Maximum zone-centre phonon frequencies without LO shift for a set of crystals that contain bismuth

We calculated maximum zone-centre phonon frequencies without LO shift for 11 crystals that contain bismuth. The method was PBE, and the program was VASP. The mean atomic mass comes directly from the formula, not from the calculations.

| crystal | mean atomic mass (u) | max. phonon at Γ, no LO shift (cm⁻¹) |
|---|---|---|
| NaHf2BiO6 (P4mm) | 68 | 788.97 |
| RuBiO3 (R3c) | 72 | 523.65 |
| KBiO3 (cubic perovskite) | 59 | 499.30 |
| AlInBiP (Pmm2) | 95 | 331.47 |
| AlGaBiSb (Pmm2) | 107 | 294.51 |
| AlInBi2 (P-4m2) | 140 | 260.81 |
| Rb2Mg2BiSb (P4mm) | 92 | 243.35 |
| Bi3Sb5 (R3m) | 154 | 140.93 |
| YBi (rock salt) | 149 | 137.60 |
| BiSb (R3m) | 165 | 122.80 |
| DyPtBi (half-Heusler) | 189 | 121.30 |

On the whole, the mean atomic mass drops as the maximum zone-centre phonon frequency without LO shift rises. One exception involves AlGaBiSb and Rb2Mg2BiSb. Of the two, AlGaBiSb has the higher maximum zone-centre phonon frequency without LO shift, 294.51 cm⁻¹ to 243.35 cm⁻¹. Its mean atomic mass, at 107 u, is higher than the 92 u of Rb2Mg2BiSb.

Of all entries, NaHf2BiO6 has the highest maximum zone-centre phonon frequency without LO shift (788.97 cm⁻¹). DyPtBi has the lowest (121.30 cm⁻¹). For the 3 crystals that contain oxygen, the mean maximum zone-centre phonon frequency without LO shift is 603.97 cm⁻¹. For the rest it is 206.60 cm⁻¹.